## A table of band gap and mean nearest-neighbour distance for crystals that contain magnesium

The values in the table below are the band gap and mean nearest-neighbour distance of 8 crystals that contain magnesium, calculated with PBEsol using VASP.

```json
[
  {"crystal": "MgNi2P (Pnma)", "band gap (eV)": 0.0, "mean nearest-neighbour distance (Å)": 2.3196},
  {"crystal": "Mg2ZnSnO4 (I4mm)", "band gap (eV)": 1.6, "mean nearest-neighbour distance (Å)": 2.0726},
  {"crystal": "Mg6SnSb (Amm2)", "band gap (eV)": 0.0, "mean nearest-neighbour distance (Å)": 3.0535},
  {"crystal": "LaMg3Si2 (P6/mmm)", "band gap (eV)": 0.0, "mean nearest-neighbour distance (Å)": 2.8406},
  {"crystal": "MgGa2SiAs4 (Ama2)", "band gap (eV)": 0.0, "mean nearest-neighbour distance (Å)": 2.4046},
  {"crystal": "MgTa (CsCl type)", "band gap (eV)": 0.0, "mean nearest-neighbour distance (Å)": 2.8651},
  {"crystal": "MgZn3Cd4O8 (Pm)", "band gap (eV)": 0.2, "mean nearest-neighbour distance (Å)": 2.0255},
  {"crystal": "CaMgH4 (I4_1md)", "band gap (eV)": 2.9, "mean nearest-neighbour distance (Å)": 1.9802}
]
```

The mean nearest-neighbour distance and the band gap broadly run against each other here, so that a larger mean nearest-neighbour distance usually comes with a smaller band gap. Not every pair fits, though. Mg2ZnSnO4 has a mean nearest-neighbour distance of 2.0726 Å and MgZn3Cd4O8 one of 2.0255 Å, so Mg2ZnSnO4 is the one with the larger mean nearest-neighbour distance, and still its band gap of 1.6 eV is larger than the 0.2 eV of MgZn3Cd4O8. The largest mean nearest-neighbour distance belongs to Mg6SnSb and the smallest mean nearest-neighbour distance belongs to CaMgH4, with values of 3.0535 Å and 1.9802 Å.